**Crystals of three elements: mean nearest-neighbour distance, formation energy and minimum direct gap**

The table lists the mean nearest-neighbour distance, formation energy and minimum direct gap of 18 crystals of three elements, calculated with r2SCAN in VASP.

```
crystal                   mean nearest-neighbour distance (Å)  formation energy (eV/atom)  minimum direct gap (eV)
K4CdAs2 (R-3m)                                         2.9953                      -0.553                     1.06
BaPdTe (I4_1md)                                        2.9871                      -1.353                     0.53
CaInBr3 (Pnma)                                         2.9211                      -1.804                     3.22
BiSbSe3 (R3m)                                          2.8368                       0.097                     0.49
Y4Sb2S3 (P-43m)                                        2.8214                      -1.266                     0.19
NaZn4As3 (P4/mmm)                                      2.6271                      -0.302                     0.45
Al7Sb2P5 (R3m)                                         2.4060                      -0.530                     1.09
KNbO3 (cubic perovskite)                               2.1635                      -2.820                     2.62
TaBiO4 (P-4m2)                                         2.1288                      -2.160                     1.64
ZrHfO4 (P2_1)                                          2.0780                      -3.865                     4.31
YGaO3 (C2/m)                                           2.0145                      -2.880                     4.10
Al3In5N8 (P3m1)                                        2.0002                      -0.590                     0.90
Zr3SiO8 (P2/m)                                         1.9579                      -3.405                     3.19
Zn2SnO4 (Pbam)                                         1.9569                      -1.729                     1.99
Si2Sb2O7 (Fd-3m)                                       1.9072                      -1.967                     2.87
KClO3 (P2_1/m)                                         1.7482                      -0.832                     6.01
TiPN3 (Amm2)                                           1.6944                      -1.035                     0.90
InBN2 (Cm)                                             1.6495                      -0.302                     0.44
```

The formation energy of BiSbSe3, 0.097 eV/atom, is the highest value in the table, and that of ZrHfO4, -3.865 eV/atom, is the lowest. Crystals with a higher formation energy mostly have a smaller minimum direct gap. An exception is KClO3, whose formation energy of -0.832 eV/atom is higher than that of TaBiO4 (-2.160 eV/atom), while its minimum direct gap, 6.01 eV, is larger than that of TaBiO4, 1.64 eV. Another exception is found for Al7Sb2P5. With -0.530 eV/atom, its formation energy is higher than the -1.266 eV/atom of Y4Sb2S3, but its minimum direct gap (1.09 eV) is larger than that of Y4Sb2S3 (0.19 eV). Taking the 8 crystals that contain oxygen separately, their mean formation energy is -2.457 eV/atom, compared with -0.764 eV/atom for the remaining crystals.